Using PBE in GPAW, density of states near the Fermi level and Fermi velocity were calculated for 7 elemental crystals, and the table gives the results. All structures come from an earlier relaxation with LDA, a different method.

```
crystal,structure,DOS within 0.2 eV of the Fermi level (states/eV per atom),mean Fermi velocity (×10⁵ m/s)
In,fcc,0.427,15.3
Ru,fcc,1.040,7.1
Ta,bcc,1.265,6.3
Nb,bcc,1.454,5.8
Fe,bcc,0.949,4.7
Ti,bcc,2.010,3.2
Ni,hcp,1.881,2.3
```

- A tendency is clear: where the density of states near the Fermi level is higher, the Fermi velocity is mostly lower.
- Ta runs against this: its density of states near the Fermi level is higher than that of Fe (1.265 states/eV per atom against 0.949 states/eV per atom), yet its Fermi velocity, 6.3 ×10⁵ m/s, is higher than the 4.7 ×10⁵ m/s of Fe.
- Ti shows the highest density of states near the Fermi level here (2.010 states/eV per atom), In the lowest (0.427 states/eV per atom).